# Surface energy, work function and density of states near the Fermi level of films with (100) faces

Surface energy, work function and density of states near the Fermi level were calculated for 11 films with (100) faces with LDA in VASP and are collected below.

```
crystal          crystal structure    film  surface energy (J/m²)  work function (eV)  DOS within 0.2 eV of the Fermi level (states/eV per atom)
TiSi2(100)                    Fddd   3.6 Å                    2.3                 4.2                                                        0.7
HfSi(100)                     Pnma  17.0 Å                    2.8                 3.1                                                        0.4
Ta2NbAl9(100)                 C2/m   6.8 Å                    1.9                 4.6                                                        0.5
VO2(100)                    rutile   9.1 Å                    1.0                 6.0                                                        0.7
Pt2SiGe(100)                Pmn2_1   7.2 Å                    1.6                 5.1                                                        0.4
CoHgPd2O4(100)                C2/m  11.8 Å                    2.0                 4.5                                                        0.5
Ca2CuCl2O2(100)             I4/mmm   3.8 Å                    0.8                 5.7                                                        0.2
CuH2(100)                   rutile   8.3 Å                    0.2                 5.5                                                        0.1
Ag2PdSn(100)                  Pmmn   4.6 Å                    1.0                 4.7                                                        0.5
TiAg(100)                   P4/nmm   7.1 Å                    2.0                 4.0                                                        0.9
Al2Cu(100)                  I4/mcm  11.9 Å                    1.6                 4.6                                                        0.4
```

Range of work function: from 3.1 eV for HfSi(100) to 6.0 eV for VO2(100). Crystals with a higher surface energy mostly have a smaller work function.

Counterexample: surface energy of VO2(100) is higher than that of CuH2(100) (1.0 J/m², 0.2 J/m²), yet the work function of VO2(100) is larger (6.0 eV, 5.5 eV). 3 crystals contain oxygen. Their mean work function is 5.4 eV, against 4.5 eV for the rest.